Calculation of distance to the site's neighbours and substitution energy for gold-doped crystals

In the table, calculated values of the distance to the site's neighbours and substitution energy are given for 10 gold-doped crystals. The calculations were performed with Quantum ESPRESSO at the PBE level.

```
crystal     crystal structure                                                               defect  mean distance to neighbours (Å)  substitution energy (eV)
MgAg                   P4/mmm  Au-doped, +1.5% biaxial strain in the (001) plane, cell of 32 atoms                             3.08                     -0.76
Sr2GaIn2Pb               P3m1                                           Au-doped, cell of 24 atoms                             2.90                     -1.00
Al2Ru                  I4/mmm                                           Au-doped, cell of 27 atoms                             2.86                      1.83
Pt                        hcp                                           Au-doped, cell of 36 atoms                             2.83                      0.29
Pd                        fcc                                           Au-doped, cell of 27 atoms                             2.81                     -0.17
MgZnCd2Te4                I-4                                           Au-doped, cell of 32 atoms                             2.79                      1.51
HgCdTe2                   R3m                                           Au-doped, cell of 28 atoms                             2.76                      0.66
Zn2CdS3                 I-4m2                                           Au-doped, cell of 30 atoms                             2.49                      2.23
PdIrGe                 P4/nmm                                           Au-doped, cell of 24 atoms                             2.42                      0.38
MgSiN2                   R-3m                                           Au-doped, cell of 28 atoms                             2.29                      6.65
```

Where the substitution energy is higher, the distance to the site's neighbours is mostly smaller. Not every pair fits. For Au-doped Al2Ru the substitution energy is 1.83 eV and the distance to the site's neighbours is 2.86 Å. For Au-doped PdIrGe they are 0.38 eV and 2.42 Å. The distance to the site's neighbours of Au-doped Al2Ru is larger, although its substitution energy is higher. The extremes of the distance to the site's neighbours are given by Au-doped MgAg with 3.08 Å at the upper end and by Au-doped MgSiN2 with 2.29 Å at the lower end. All defects are neutral. Their energies are given for atoms exchanged with the pure elements.